## Densities of states near the Fermi level across crystals that contain tellurium, as calculated

Using rev-vdW-DF2 as implemented in VASP 6.6.1, we computed the densities of states near the Fermi level of 8 crystals that contain tellurium, and the table shows them side by side. The mean atomic mass column is read off the formula, not computed in the runs.

| crystal | mean atomic mass (u) | DOS within 0.2 eV of the Fermi level (states/eV per atom) |
|---|---|---|
| InGe2BiTe5 (P3m1) | 123.01 | 0.32 |
| Sn2TeSe (P4mm) | 111.00 | 0.44 |
| HfSnTe4 (P2/m) | 134.60 | 0.46 |
| HfWTe2S2 (P-6m2) | 113.61 | 0.48 |
| FeCoTeSe (Pmm2) | 80.34 | 0.55 |
| TaSnTe2S2 (P-6m2) | 103.16 | 0.57 |
| Ti2TeSe2S (P3m1) | 68.89 | 0.58 |
| YNbTe2Se2 (P-6m2) | 99.16 | 0.99 |

Where the density of states near the Fermi level is higher, the mean atomic mass is usually lower. One pair that goes against it is HfSnTe4 and InGe2BiTe5. Although HfSnTe4 has the higher density of states near the Fermi level, 0.46 states/eV per atom compared with 0.32 states/eV per atom, its mean atomic mass of 134.60 u is higher than the 123.01 u of InGe2BiTe5. InGe2BiTe5 has the lowest density of states near the Fermi level in the set, 0.32 states/eV per atom, while that of YNbTe2Se2 is the highest, at 0.99 states/eV per atom.